# Crystals that contain aluminium: band gap and effective electron mass

The table below lists the band gap and effective electron mass of 21 crystals that contain aluminium, calculated with PBE+D3(BJ) in CP2K. Before these calculations, all structures had already been relaxed with PBE.

```
crystal         structure  band gap (eV)  electron mass (mₑ)
LaLuAl2O6            Pmma          4.176                0.70
Lu4Al3GaO12            R3          3.629                0.41
Li2Al2SiGe3O12         P1          3.556                0.44
Mg3Al2S6             Pnnm          3.381                0.26
AlB2N3               Imm2          3.094                0.41
Li4AlGa2InO8           C2          2.812                0.43
Li2Al3AgO6           C2/m          2.352                0.45
AlInO3                R3c          2.253                0.27
Zn2Al3InO8             Cm          2.104                0.28
AlIn3O6                R3          1.523                0.19
AlCuS2              I-42d          1.504                0.20
Al3In4P7              R3m          1.200                0.11
Al8GaInAs10            Cm          1.166                0.09
Al2GaInS6              R3          1.155                0.13
Al5BP6                 Cm          1.099                0.40
AlIn4P5               I-4          0.892                0.07
Al3In2As5              C2          0.828                0.06
Al4SbAs3            P-43m          0.740                0.13
Ba3AlAs3             Cmce          0.676                0.66
AlGaCu2Te4            I-4          0.397                0.05
Al2GaInSb4          P-4m2          0.307                0.03
```

The effective electron mass ranged from 0.03 mₑ for Al2GaInSb4 to 0.70 mₑ for LaLuAl2O6. Crystals with a larger effective electron mass mostly had a larger band gap as well, though not in every case. Comparing Ba3AlAs3 with Mg3Al2S6 gave an exception. Ba3AlAs3 had a larger effective electron mass, 0.66 mₑ against 0.26 mₑ, and still a band gap that was smaller, 0.676 eV against 3.381 eV. Taking only the 10 crystals that contain indium gave a mean effective electron mass of 0.17 mₑ. The other crystals averaged 0.37 mₑ.